## Results for crystals that contain vanadium: longitudinal speed of sound and maximum zone-centre phonon frequency without LO shift

We calculated the longitudinal speed of sound and maximum zone-centre phonon frequency without LO shift of 15 crystals that contain vanadium with PET-MAD-S 1.6, using UPET, and collect the results here.

\begin{tabular}{lrrr}
\hline
crystal & structure & longitudinal speed of sound (km/s) & max. phonon at Γ, no LO shift (cm⁻¹) \\
\hline
Hf2V2Si3Ge & Pm & 5.7 & 475.44 \\
ScVH2 & Pmmm & 6.5 & 1482.11 \\
TaVN2 & Pmm2 & 7.5 & 667.32 \\
TaVC & P3m1 & 5.9 & 656.81 \\
VWN & P4/nmm & 5.8 & 554.17 \\
V2W & cubic Laves & 5.2 & 396.58 \\
TaVSi2 & Pmmm & 5.7 & 428.84 \\
TaVSi & P3m1 & 4.8 & 395.11 \\
VWN2 & P-6m2 & 6.9 & 569.37 \\
VWC2 & Pmm2 & 7.3 & 618.88 \\
Nb2V2CN3 & Cmmm & 7.9 & 768.85 \\
ZrV3Rh12 & Im-3m & 6.1 & 251.73 \\
Ti2VMoN4 & Cm & 8.5 & 645.05 \\
Ti4VC2N3 & R3m & 9.4 & 658.21 \\
VGaSb4Se10 & Cm & 2.5 & 342.98 \\
\hline
\end{tabular}

In this table, ScVH2 has the highest maximum zone-centre phonon frequency without LO shift, at 1482.11 cm⁻¹, and ZrV3Rh12 the lowest, at 251.73 cm⁻¹. As a rule, the longitudinal speed of sound is higher where the maximum zone-centre phonon frequency without LO shift is higher, with some exceptions. Compare ScVH2 and Ti2VMoN4. The maximum zone-centre phonon frequency without LO shift is higher for ScVH2 (1482.11 cm⁻¹ against 645.05 cm⁻¹), but the longitudinal speed of sound of ScVH2 is lower (6.5 km/s against 8.5 km/s), contrary to the trend. The maximum zone-centre phonon frequency without LO shift of TaVC (656.81 cm⁻¹) is close to that of Ti4VC2N3 (658.21 cm⁻¹), yet their longitudinal speed of sound differs clearly, at 5.9 km/s and 9.4 km/s. Whether all of these crystals can actually be made is not something these calculations tell us. Some exist only on paper.